We calculated the densities of states near the Fermi level of 6 crystals with the cubic perovskite structure with WC, using SIESTA, and the results are collected in the following table. Structural relaxation had been carried out beforehand using r2SCAN. The mean atomic mass was obtained from the formula and not from the calculations.

| crystal | mean atomic mass (u) | DOS within 0.2 eV of the Fermi level (states/eV per atom) |
|---|---|---|
| TiVO3 | 29.36 | 0.756 |
| KHgI3 | 124.08 | 0.368 |
| TiBiO3 | 60.97 | 0.456 |
| ScTiO3 | 28.16 | 0.539 |
| LaTiO3 | 46.95 | 0.411 |
| KCdI3 | 106.44 | 0.356 |

For most of the crystals, a higher mean atomic mass goes together with a lower density of states near the Fermi level. An exception is TiVO3: its mean atomic mass (29.36 u) is higher than that of ScTiO3 (28.16 u), yet its density of states near the Fermi level (0.756 states/eV per atom) is higher than that of ScTiO3 (0.539 states/eV per atom). Among the crystals considered, TiVO3 has the highest density of states near the Fermi level (0.756 states/eV per atom) and KCdI3 the lowest (0.356 states/eV per atom).